Calculated volume per atom, band gap and refractive index across crystals of space group P4/mbm

We run VASP with PBEsol on 8 crystals of space group P4/mbm and report their calculated volume per atom, band gap and refractive index in the table.

```
crystal  volume per atom (Å³)  band gap (eV)  long-wavelength refractive index
Cs2IF                  39.370          3.163                               1.7
Cs2ClF                 30.879          4.774                               1.6
SrZrO3                 13.787          3.229                               2.2
RbAlF4                 13.755          7.070                               1.5
SrHfO3                 13.481          3.633                               2.1
KAlF4                  13.111          7.072                               1.4
NaTaO3                 11.933          2.257                               2.3
LiTaO3                 11.314          2.352                               2.3
```

A larger band gap tends to go with a lower refractive index in this set. One exception involves SrZrO3 and Cs2IF. The band gap of SrZrO3 is larger (3.229 eV against 3.163 eV), but its refractive index is higher (2.2 against 1.7). Splitting the table, we find a mean refractive index of 2.2 for the 4 crystals that contain oxygen and of 1.6 for all others.